# Results for point defects in crystals that contain niobium: substitution energy, distance to the site's neighbours and change in volume per atom

For 13 point defects in crystals that contain niobium, the substitution energy, distance to the site's neighbours and change in volume per atom were calculated in MACE at the MACE-MPA-0 level and are listed in the table.

| crystal | crystal structure | defect | substitution energy (eV) | mean distance to neighbours (Å) | change in volume (%) |
|---|---|---|---|---|---|
| KSrNbPO6 | F-43m | Sc-doped, cell of 40 atoms | -4.940 | 2.15 | -0.1 |
| Nb3In | Pm-3n | Ge-doped, cell of 32 atoms | -1.203 | 2.87 | -1.2 |
| NbMoCN | P3m1 | Hf-doped, cell of 36 atoms | -0.725 | 2.26 | 0.9 |
| YNbB4 | Pmmm | Ta-doped, cell of 24 atoms | -0.083 | 2.52 | -0.3 |
| ScNbCo2Sb2 | R3m | Ti-doped, cell of 24 atoms | 0.414 | 2.81 | -1.2 |
| TiNbAl6 | P4/mmm | Zn-doped, cell of 32 atoms | 0.619 | 2.81 | 0.2 |
| NbAlRu2 | Heusler | Co-doped, cell of 32 atoms | 0.670 | 2.66 | -0.7 |
| Nb5Si3 | I4/mcm | Al-doped, cell of 32 atoms | 0.923 | 2.81 | 0.7 |
| NbSnS2 | P6_3/mmc | P-doped, cell of 32 atoms | 1.447 | 2.50 | -0.1 |
| NbN | NiAs type | W-doped, cell of 36 atoms | 2.434 | 2.19 | -0.3 |
| NbAlO4 | Pbcn | Cl-doped, cell of 48 atoms | 2.443 | 2.40 | 2.4 |
| Ti2NbAlRu4 | R-3m | Pb-doped, cell of 32 atoms | 2.966 | 2.90 | 1.5 |
| Ba3Nb2O8 | R-3m | Ge-doped, cell of 26 atoms | 4.202 | 1.79 | -2.9 |

In this set, the change in volume per atom does not follow the substitution energy in any clear way. With a substitution energy of 2.434 eV for W-doped NbN and 2.443 eV for Cl-doped NbAlO4, the two are close in substitution energy, yet their changes in volume per atom differ clearly: -0.3 % against 2.4 %.